# A comparison of volume per atom and density among crystals of two elements

Using PBE+D3(BJ) calculations run in VASP, the volume per atom and density were determined for 17 crystals of two elements. The results are shown below. The column for the mean atomic mass requires no calculation, as its values are determined by the chemical formula alone.

| crystal | structure | volume per atom (Å³) | density (g/cm³) | mean atomic mass (u) |
|---|---|---|---|---|
| H4C5 | P2_1/c | 9.4 | 1.25 | 7.1 |
| Be2B | antifluorite | 7.6 | 2.09 | 9.6 |
| BN | R3m | 8.9 | 2.31 | 12.4 |
| SiC | wurtzite | 10.3 | 3.24 | 20.0 |
| NaF | rock salt | 12.3 | 2.83 | 21.0 |
| Mg12H | P1 | 21.5 | 1.74 | 22.5 |
| Al32Si | Pm | 16.1 | 2.79 | 27.0 |
| TiC | WC type | 10.5 | 4.74 | 29.9 |
| CuO | CsCl type | 8.9 | 7.45 | 39.8 |
| Sc12H | P1 | 23.1 | 2.99 | 41.6 |
| MnS | zinc blende | 14.9 | 4.85 | 43.5 |
| CuCl | zinc blende | 19.0 | 4.32 | 49.5 |
| SnSe2 | P6_3/mmc | 24.3 | 6.29 | 92.2 |
| AgBr | rock salt | 23.5 | 6.63 | 93.9 |
| BiO | R3m | 21.2 | 8.81 | 112.5 |
| InSb3 | P4bm | 26.5 | 7.52 | 120.0 |
| TlI | CsCl type | 36.9 | 7.45 | 165.6 |

The two ends of the range in volume per atom are marked by TlI, with 36.9 Å³, and by Be2B, with 7.6 Å³. Sorting the crystals by mean atomic mass reveals a general tendency for the volume per atom to be larger where the mean atomic mass is higher. A counterexample is provided by CuO, whose mean atomic mass of 39.8 u is higher than the 21.0 u of NaF, while its volume per atom of 8.9 Å³ is smaller than that of NaF, which is 12.3 Å³. Averaged over the 3 crystals that contain carbon, the volume per atom is 10.1 Å³, compared with 18.9 Å³ for the others.